# A table of gap between filled and empty levels, change in volume per atom, distance to the site's neighbours and substitution energy for vanadium-doped crystals

What this table holds is the gap between filled and empty levels, change in volume per atom, distance to the site's neighbours and substitution energy of 10 vanadium-doped crystals. None of it is measured: every value comes from r2SCAN calculations run in VASP.

| crystal | crystal structure | defect | gap between filled and empty levels (eV) | change in volume (%) | mean distance to neighbours (Å) | substitution energy (eV) |
|---|---|---|---|---|---|---|
| Hf2SiSnO8 | I-4m2 | V-doped, cell of 24 atoms | 0.00 | -2.608 | 1.9230 | 5.5 |
| ZrHf3O8 | I-42m | V-doped, cell of 24 atoms | 0.62 | -0.355 | 1.8426 | 4.2 |
| Al2SiO5 | P-1 | V-doped, cell of 32 atoms | 0.59 | 2.048 | 1.7805 | 2.2 |
| ZnCd3Se4 | P-43m | V-doped, cell of 32 atoms | 0.00 | 0.786 | 2.5162 | 0.9 |
| ZrSiC2 | P3m1 | V-doped, cell of 32 atoms | 0.00 | 0.202 | 2.0018 | 0.6 |
| BPO4 | I-4 | V-doped, cell of 30 atoms | 3.78 | 4.668 | 1.7059 | 0.3 |
| BeAg2SnS4 | I-4 | V-doped, cell of 32 atoms | 0.26 | -2.045 | 2.2389 | -1.2 |
| Cu2ZnSnS4 | I-4 | V-doped, cell of 32 atoms | 0.00 | -1.790 | 2.2787 | -1.2 |
| Cu2HgSnS4 | I-42m | V-doped, cell of 32 atoms | 0.03 | -1.946 | 2.2553 | -1.3 |
| Cs2PtBr6 | Fm-3m | V-doped, cell of 36 atoms | 0.00 | -0.366 | 2.4945 | -2.4 |

Looking across the table, a larger gap between filled and empty levels tends to come with a smaller distance to the site's neighbours. The tendency does not hold for every pair. V-doped Cu2HgSnS4 has the larger gap between filled and empty levels (0.03 eV against 0.00 eV for V-doped Hf2SiSnO8), yet its distance to the site's neighbours of 2.2553 Å is larger than that of V-doped Hf2SiSnO8, at 1.9230 Å. The 4 crystals that contain oxygen have a mean gap between filled and empty levels of 1.25 eV, while the others average 0.05 eV.